Comparing change in volume per atom and distance to the site's neighbours across gallium-doped crystals that contain oxygen

Below, the table shows the change in volume per atom and distance to the site's neighbours of 15 gallium-doped crystals that contain oxygen, as we calculate them with PET-OMat-S in UPET 0.3.1.

| crystal | crystal structure | defect | change in volume (%) | mean distance to neighbours (Å) |
|---|---|---|---|---|
| MnGeO3 | R-3 | Ga-doped, cell of 40 atoms | −1.0 | 2.12 |
| TiSnO4 | I-4m2 | Ga-doped, cell of 30 atoms | −1.4 | 2.09 |
| In2SiGeO7 | Cm | Ga-doped, cell of 44 atoms | −2.0 | 2.05 |
| ZnCO3 | R-3c | Ga-doped, cell of 40 atoms | −1.1 | 2.04 |
| NiMoO4 | P2/c | Ga-doped, cell of 24 atoms | −0.4 | 2.03 |
| IrO2 | P4_2/mnm | Ga-doped, cell of 24 atoms | −0.6 | 2.00 |
| In2Ge2O7 | Fd-3m | Ga-doped, cell of 44 atoms | 0.7 | 1.99 |
| CrO2 | P4_2/mnm | Ga-doped, cell of 24 atoms | 0.3 | 1.98 |
| In2CdO4 | spinel | Ga-doped, cell of 28 atoms | −1.8 | 1.98 |
| Zn2Sn3O8 | P6_3mc | Ga-doped, cell of 26 atoms | 0.4 | 1.97 |
| Mg2Zn3O5 | Imm2 | Ga-doped, cell of 30 atoms | 0.6 | 1.91 |
| Cr2CoO4 | spinel | Ga-doped, cell of 28 atoms | −0.5 | 1.91 |
| SiO2 | P3_221 | Ga-doped, cell of 27 atoms | 2.1 | 1.83 |
| TiSiO4 | F-43m | Ga-doped, cell of 24 atoms | 4.4 | 1.82 |
| ZrHfSi2O8 | I-4m2 | Ga-doped, cell of 36 atoms | 2.1 | 1.81 |

Ga-doped TiSiO4 has the largest change in volume per atom in the table (4.4 %), and Ga-doped In2SiGeO7 has the smallest change in volume per atom (−2.0 %). As a rule, the table shows a smaller distance to the site's neighbours for crystals whose change in volume per atom is larger. Compared with Ga-doped Cr2CoO4, Ga-doped In2Ge2O7 goes against the trend. It has a larger change in volume per atom, 0.7 % instead of −0.5 %, and still its distance to the site's neighbours of 1.99 Å is larger than the 1.91 Å of Ga-doped Cr2CoO4. We find a further exception in Ga-doped NiMoO4 and Ga-doped In2CdO4. Although Ga-doped NiMoO4 has the larger change in volume per atom (−0.4 % for Ga-doped NiMoO4, −1.8 % for Ga-doped In2CdO4), its distance to the site's neighbours of 2.03 Å is larger than the 1.98 Å of Ga-doped In2CdO4.